## Crystals with the Heusler structure: density of states near the Fermi level and maximum atomic spin moment

Here we look at 7 crystals with the Heusler structure. Their density of states near the Fermi level and maximum atomic spin moment were calculated with PBEsol+SOC in VASP 6.6.1 and are given in the table. We took the crystal structures as relaxed beforehand with PBEsol.

| crystal | DOS within 0.2 eV of the Fermi level (states/eV per atom) | max. spin moment of an atom (μB) |
|---|---|---|
| MnAu2Sn | 0.335 | 3.9 |
| MnInPd2 | 0.472 | 3.9 |
| CrCo2Ge | 0.614 | 2.1 |
| MnCo2Si | 0.299 | 2.9 |
| MnAlCo2 | 0.522 | 2.6 |
| MnCo2Pb | 0.365 | 3.2 |
| Co2ReSi | 1.674 | 1.0 |

Co2ReSi has the highest density of states near the Fermi level here, 1.674 states/eV per atom, while MnCo2Si has the lowest density of states near the Fermi level, 0.299 states/eV per atom. As a rule of thumb for this table, the density of states near the Fermi level is lower in crystals whose maximum atomic spin moment is larger. Not every pair fits. MnInPd2 has a maximum atomic spin moment of 3.9 μB and MnCo2Si one of 2.9 μB, so the maximum atomic spin moment of MnInPd2 is larger, but the density of states near the Fermi level of MnInPd2 is higher: 0.472 states/eV per atom, compared with 0.299 states/eV per atom for MnCo2Si.